# Computed maximum atomic spin moment, density of states near the Fermi level and lattice parameter a for crystals of the Cu3Au type

This table gathers maximum atomic spin moment, density of states near the Fermi level and lattice parameter a for 9 crystals of the Cu3Au type. All of them came from optB88-vdW calculations run in SIESTA.

| crystal | max. spin moment of an atom (μB) | DOS within 0.2 eV of the Fermi level (states/eV per atom) | a (Å) |
|---|---|---|---|
| MnPt3 | 3.9 | 0.82 | 3.94 |
| FePd3 | 3.4 | 0.88 | 3.89 |
| FePt3 | 3.2 | 1.14 | 3.92 |
| FeNi3 | 2.9 | 0.76 | 3.54 |
| CrPt3 | 2.8 | 1.32 | 3.92 |
| FeCo3 | 2.6 | 1.08 | 3.53 |
| CoPt3 | 1.9 | 1.47 | 3.89 |
| CoAg3 | 1.6 | 1.41 | 4.03 |
| NiPt3 | 0.8 | 1.69 | 3.89 |

Crystals with a larger maximum atomic spin moment mostly had a lower density of states near the Fermi level. Not every pair followed this tendency. FePd3 had the larger maximum atomic spin moment (3.4 μB against 2.9 μB for FeNi3), yet its density of states near the Fermi level was higher: 0.88 states/eV per atom against 0.76 states/eV per atom. The series FeNi3 2.9 μB, FePd3 3.4 μB, FePt3 3.2 μB replaced one element by the next one down its group, but the maximum atomic spin moment did not change in one direction only. The 4 crystals that contain iron had a mean maximum atomic spin moment of 3.0 μB, the rest one of 2.2 μB. The maximum atomic spin moment ranged from 0.8 μB for NiPt3 to 3.9 μB for MnPt3.